Summary: volume per atom and density of crystals that contain strontium

For 15 crystals that contain strontium I computed the volume per atom and density with PET-MAD-S 1.6 in UPET. The table gives the results.

```
crystal             volume per atom (Å³)  density (g/cm³)
Sr2TeO (R-3m)                      25.94             5.10
SrAlSi (P-6m2)                     24.83             3.18
SrHfBr2 (P-3m1)                    24.78             7.13
BaSrAu10 (P6/mmm)                  21.92            13.85
Sr2CuO3 (Immm)                     14.46             5.49
BaSrZrHfO6 (R-3m)                  14.40             6.81
BaSrZrHfO6 (Pmmm)                  14.39             6.81
Sr2CaHf2O7 (I4mm)                  14.38             6.59
BaSr3Si4N8 (Cm)                    14.14             4.59
SrPdO2 (P4/mmm)                    14.09             6.66
SrCaZrHfO6 (F-43m)                 13.89             5.90
SrSiN2 (Cmce)                      13.74             4.34
Sr2ScTaO6 (P4/mmm)                 13.27             6.22
SrTaNO2 (I4/mcm)                   12.96             8.06
Sr2TiSnO6 (P4/mmm)                 12.70             5.73
```

In this table I see no clear relation between the density and the volume per atom. I obtain the density by dividing the mean atomic mass (in u) by the volume per atom (in Å³) and multiplying by 1.6605, which gives g/cm³. At the top of the range in density is BaSrAu10 with 13.85 g/cm³, at the bottom SrAlSi with 3.18 g/cm³. The mean density is 4.04 g/cm³ for the 3 crystals that contain silicon and 7.03 g/cm³ for the remaining ones. Some of these crystals exist only on paper, and calculations like these do not tell whether all of them can be made.